**Computed band gap on the k-point mesh and maximum atomic spin moment for crystals that contain cobalt**

Calculated with PBE+U in VASP 6.6.1, the band gap on the k-point mesh and maximum atomic spin moment of 8 crystals that contain cobalt are collected in the table below. Zero stands for any gap under 0.1 eV. Mean atomic masses in the table follow directly from the formulas and are not results of the calculations.

| crystal | gap on the k-point mesh (eV) | max. spin moment of an atom (μB) | mean atomic mass (u) |
|---|---|---|---|
| CoCu2O2F (P-3m1) | 0.0 | 2.59 | 40 |
| Mn2Co2O7 (Fdd2) | 0.8 | 2.69 | 31 |
| SrCo3Sn4O12 (Im-3) | 0.9 | 2.70 | 47 |
| LiMnCoF6 (P321) | 1.1 | 3.83 | 26 |
| K2Co3Ge5O14 (P-1) | 1.3 | 2.72 | 35 |
| CoSnF4 (P2_12_12_1) | 2.2 | 2.80 | 42 |
| Ca2CoTe3O9 (P-1) | 2.9 | 2.72 | 44 |
| CoNiF4 (I4/mcm) | 3.8 | 2.81 | 32 |

Where the maximum atomic spin moment is larger, the band gap on the k-point mesh is usually larger too. With a maximum atomic spin moment of 3.83 μB, LiMnCoF6 exceeds Ca2CoTe3O9 (2.72 μB) in this respect, yet the band gap on the k-point mesh of LiMnCoF6, 1.1 eV, is smaller than that of Ca2CoTe3O9, 2.9 eV. Mn2Co2O7 and Ca2CoTe3O9 have nearly the same maximum atomic spin moment (2.69 μB and 2.72 μB) but clearly different band gaps on the k-point mesh: 0.8 eV and 2.9 eV.